Calculated density of states near the Fermi level, change in volume per atom and distance to the site's neighbours for point defects in crystals that contain ruthenium

This table holds density of states near the Fermi level, change in volume per atom and distance to the site's neighbours for 19 point defects in crystals that contain ruthenium. The values come from PBEsol calculations run in VASP.

```
crystal    crystal structure                                              defect  DOS within 0.4 eV of the Fermi level (states/eV per atom)  change in volume (%)  mean distance to neighbours (Å)
Co3Ru               P6_3/mmc                          Ir-doped, cell of 24 atoms                                                        1.4                   0.5                           2.5080
NiRu2                  P-3m1                                            12.5% Co                                                        1.3                  −2.4                           2.5785
PtRu2                    R32                                            12.5% Ni                                                        1.1                  −1.2                           2.6545
NbRu2Mo               P4/mmm                           V-doped, cell of 32 atoms                                                        1.1                  −0.9                           2.7274
GaRu                  P4/mmm     25% In, −1.5% biaxial strain in the (001) plane                                                        0.9                   4.4                           2.6183
RhRu9                  P-6m2                                            2.78% Pd                                                        0.9                   0.2                           2.6780
IrRu5                    R32                          Cu-doped, cell of 24 atoms                                                        0.9                  −0.6                           2.6605
Ru7B3                 P6_3mc                                             16.7% C                                                        0.9                  −0.1                           2.1022
Ru                       hcp  2.78% Cu, +1.6% biaxial strain in the (0001) plane                                                        0.8                   0.0                           2.6996
AgPtRu2                 P3m1                                            16.7% Au                                                        0.7                   2.3                           2.8120
LaRuSi                P4/nmm                          Fe-doped, cell of 24 atoms                                                        0.7                  −0.9                           2.3464
LaRu2P2               I4/mmm                          Cu-doped, cell of 25 atoms                                                        0.6                   0.3                           2.3721
TiRuMo2N2               Imm2                                               25% W                                                        0.5                   0.2                           2.0952
Li2RuSb2                Cmcm                                            12.5% Sn                                                        0.5                  −0.6                           3.0001
Al3CoNiRu               P3m1                          Pb-doped, cell of 36 atoms                                                        0.5                   2.5                           2.7568
Al2CoRu                 R-3m                          Zn-doped, cell of 32 atoms                                                        0.5                   1.2                           2.7232
Al2CuRu               P4/mmm                          Cd-doped, cell of 32 atoms                                                        0.4                   1.5                           2.6519
RuWO4                   Cmmm                                             6.25% P                                                        0.4                   4.3                           2.2004
NiRuSi4               P4/mmm                          Au-doped, cell of 24 atoms                                                        0.3                   2.1                           2.5356
```

We see no clear relation between the distance to the site's neighbours and the density of states near the Fermi level here. The largest distance to the site's neighbours in the table belongs to Li2RuSb2 with 12.5% Sn, at 3.0001 Å. At the other end is TiRuMo2N2 with 25% W, with 2.0952 Å.